The minimum direct gaps below were calculated for 8 crystals of space group I4/m with SCAN, using VASP. The structures used here were relaxed with r2SCAN in advance. The mean atomic mass is derived from the formula alone.

```
crystal	mean atomic mass (u)	minimum direct gap (eV)
Sr2TaGaO6	52	4.53
Sr2TiSnO6	44	3.49
Ba2CaWO6	59	3.24
BaTiO3	47	2.93
Ba2WPbO6	76	2.29
BaSnO3	61	2.09
Ga2Te5	111	1.25
Ba2SnPbO6	70	0.52
```

Crystals with a larger minimum direct gap mostly have a lower mean atomic mass. Compare Sr2TaGaO6 with Sr2TiSnO6. With 4.53 eV, Sr2TaGaO6 has the larger minimum direct gap (against 3.49 eV), yet its mean atomic mass of 52 u is higher than the 44 u of Sr2TiSnO6. Minimum direct gap ranges from 0.52 eV for Ba2SnPbO6 to 4.53 eV for Sr2TaGaO6. Some of these crystals exist only on paper, and calculations like these do not show which can be made.